# Point defects in crystals that contain oxygen: distance to the site's neighbours and change in volume per atom

The table gives calculated values of the distance to the site's neighbours and change in volume per atom for 20 point defects in crystals that contain oxygen. The calculations were done in UPET with PET-OMat-S+D3(BJ).

| crystal | crystal structure | defect | mean distance to neighbours (Å) | change in volume (%) |
|---|---|---|---|---|
| GeO2 | rutile | N-doped, cell of 24 atoms | 1.93 | 0.8 |
| ScAl2InO6 | R3 | Ti-doped, cell of 40 atoms | 2.02 | -1.0 |
| CaSiO3 | cubic perovskite | Se-doped, cell of 40 atoms | 2.18 | 6.3 |
| Mg3ZnO4 | Pm-3m | Cu-doped, cell of 32 atoms | 2.14 | 0.1 |
| TiSnPb2O6 | R3m | In-doped, cell of 30 atoms | 2.30 | 0.0 |
| HfTi2VO8 | P2 | Sb-doped, cell of 48 atoms | 2.01 | 0.0 |
| BeO | P4_2/mnm | Ga-doped, cell of 32 atoms | 1.84 | 3.6 |
| Al2O3 | C2/m | 12.5% Si | 1.67 | -2.7 |
| RbAuO | I4/mmm | 8.33% F | 2.51 | 1.6 |
| Si2GeO6 | C2 | 25% Al | 1.75 | 4.1 |
| SrHfO3 | Pnma | 12.5% Ta | 2.02 | -0.4 |
| TaNbO5 | P2/m | 5% As | 2.69 | -1.4 |
| MgZnO2 | P3m1 | 5.56% N | 1.97 | 0.2 |
| ZnCdH4O4 | P2/m | Al-doped, cell of 40 atoms | 1.94 | -2.1 |
| MgTa2O6 | P4_2/mnm | 12.5% Zr | 2.09 | 1.3 |
| Sr2NiTeO6 | I4/m | Ba-doped, cell of 30 atoms | 2.77 | 1.5 |
| CaMoO4 | I4_1/a | V-doped, cell of 48 atoms | 1.76 | -0.6 |
| La2AlFeO6 | R-3 | Ni-doped, cell of 40 atoms | 2.03 | 1.0 |
| MgZn5O6 | P3m1 | 6.67% Ga | 1.90 | 0.7 |
| LiHO | P4/nmm | Pd-doped, −1% biaxial strain in the (001) plane, cell of 24 atoms | 2.19 | -6.3 |

In this table, there is no clear relation between the distance to the site's neighbours and the change in volume per atom. The distance to the site's neighbours ranges from 1.67 Å for Al2O3 with 12.5% Si up to 2.77 Å for Ba-doped Sr2NiTeO6. Se-doped CaSiO3 and Cu-doped Mg3ZnO4 are almost equal in distance to the site's neighbours, at 2.18 Å and 2.14 Å, yet they differ clearly in change in volume per atom, which is 6.3 % for Se-doped CaSiO3 and 0.1 % for Cu-doped Mg3ZnO4.